This table covers 6 iron-doped crystals. It gives their density of states near the Fermi level and maximum atomic spin moment, calculated with HSE06. The program was the unnamed code. Before these calculations, the structures were relaxed with PBEsol.

| crystal | crystal structure | defect | DOS within 0.4 eV of the Fermi level (states/eV per atom) | max. spin moment of an atom (μB) |
|---|---|---|---|---|
| MnAlCo2 | Heusler | Fe-doped, cell of 32 atoms | 0.6 | 3.44 |
| TaNi5 | F-43m | Fe-doped, cell of 24 atoms | 0.4 | 3.50 |
| HfCo2Sn | Heusler | Fe-doped, cell of 32 atoms | 0.3 | 1.64 |
| MnGa4 | Im-3m | Fe-doped, cell of 30 atoms | 0.3 | 3.05 |
| AlPt | P2_13 | Fe-doped, cell of 32 atoms | 0.2 | 2.83 |
| Mg2VO4 | spinel | Fe-doped, cell of 28 atoms | 0.0 | 4.02 |

Sorting by density of states near the Fermi level gives no clear order in the maximum atomic spin moment. Of all entries, Fe-doped MnAlCo2 has the highest density of states near the Fermi level: 0.6 states/eV per atom. At the other end is Fe-doped Mg2VO4, with 0.0 states/eV per atom.